Table of substitution energy and density of states near the Fermi level for point defects in crystals that contain palladium

For 17 point defects in crystals that contain palladium, the substitution energy and density of states near the Fermi level were calculated with PBEsol using VASP and are given below.

\begin{tabular}{lrrrr}
\hline
crystal & crystal structure & defect & substitution energy (eV) & DOS within 0.4 eV of the Fermi level (states/eV per atom) \\
\hline
SrPd5 & P6/mmm & La-doped, cell of 36 atoms & -1.3 & 0.819 \\
Pd2Si & antifluorite & As-doped, cell of 24 atoms & 1.1 & 0.505 \\
Co3PdSi4 & R3 & Ru-doped, cell of 32 atoms & -0.2 & 0.321 \\
CoPdSi & P-62m & As-doped, cell of 27 atoms & 0.8 & 0.805 \\
YAlPd & P-62m & Li-doped, cell of 27 atoms & 2.1 & 0.681 \\
PdPtSi2 & P2\_1/m & Cd-doped, −3\% biaxial strain in the (010) plane, cell of 32 atoms & 3.0 & 0.260 \\
PdPtSi & I-4m2 & Au-doped, cell of 24 atoms & 1.4 & 0.418 \\
SrPd2 & cubic Laves & Ag-doped, cell of 24 atoms & 0.5 & 0.450 \\
SrPd3O4 & Pm-3n & F-doped, cell of 32 atoms & -0.1 & 0.250 \\
Fe3NiPdPt & Amm2 & Co-doped, cell of 36 atoms & 0.1 & 0.761 \\
CaPd5 & P6/mmm & Sr-doped, +1.6\% biaxial strain in the (0001) plane, cell of 36 atoms & -0.1 & 0.842 \\
PdPt3Si3Ge & Pm & Sb-doped, cell of 32 atoms & 1.2 & 0.276 \\
Pd6Si2Ge & P-62m & Li-doped, cell of 27 atoms & -0.2 & 0.182 \\
TiPdGe & P-62m & Sb-doped, cell of 27 atoms & 0.6 & 0.607 \\
LiPd & CsCl type & Ag-doped, cell of 32 atoms & 0.1 & 0.296 \\
AuPd & P4/mmm & In-doped, cell of 32 atoms & -1.3 & 0.591 \\
Cd3Pd & Cu3Au type & Fe-doped, cell of 32 atoms & 1.9 & 0.376 \\
\hline
\end{tabular}

For these crystals, the substitution energy and the density of states near the Fermi level appear unrelated. The density of states near the Fermi level ranges from 0.182 states/eV per atom for Li-doped Pd6Si2Ge to 0.842 states/eV per atom for Sr-doped CaPd5.

Defect energies are for neutral defects, with atoms exchanged against the pure elements.